# Calculated effective electron mass and minimum direct gap for crystals of three elements

This brief collects calculated values of effective electron mass and minimum direct gap for 19 crystals of three elements. All calculations were done with PBE+D3(BJ) in CP2K 2026.2.

```
crystal	structure	electron mass (mₑ)	minimum direct gap (eV)
SI2O6	C2/c	0.784	1.95
Ga2InN3	I-4m2	0.074	0.58
AlB3As4	P-6m2	0.299	0.45
K3LiGe4	Pnma	0.390	1.12
Sn5Se2S8	P-3m1	0.451	1.18
Ga8Se7S	Cm	0.117	0.80
MgAl2S4	R-3m	0.463	2.13
LiBiO2	R-3m	0.359	1.34
CsCaH3	cubic perovskite	0.452	3.17
HgSO4	F-43m	0.407	1.42
CaH2O2	P-3m1	0.479	4.25
AlGa2As3	P6_3mc	0.049	0.66
MgHgS2	P-4m2	0.146	1.09
Rb3LiGe4	Pnma	0.312	0.95
BaCaH4	Pmn2_1	1.027	3.18
AlB7As8	Imm2	0.293	0.44
Rb2ClF	P4/mmm	0.465	4.67
Ga3InS4	P3m1	0.176	1.21
K4AsF	R-3m	0.184	0.70
```

- The minimum direct gap ranges from 0.44 eV for AlB7As8 to 4.67 eV for Rb2ClF.
- Crystals with a larger minimum direct gap tend to have a larger effective electron mass as well.
- For Ga8Se7S and AlB3As4, the relation is reversed. The minimum direct gap of Ga8Se7S is larger (0.80 eV against 0.45 eV), but its effective electron mass is smaller (0.117 mₑ against 0.299 mₑ).
- The mean minimum direct gap is 3.53 eV among the 3 crystals that contain calcium and 1.29 eV among those that do not.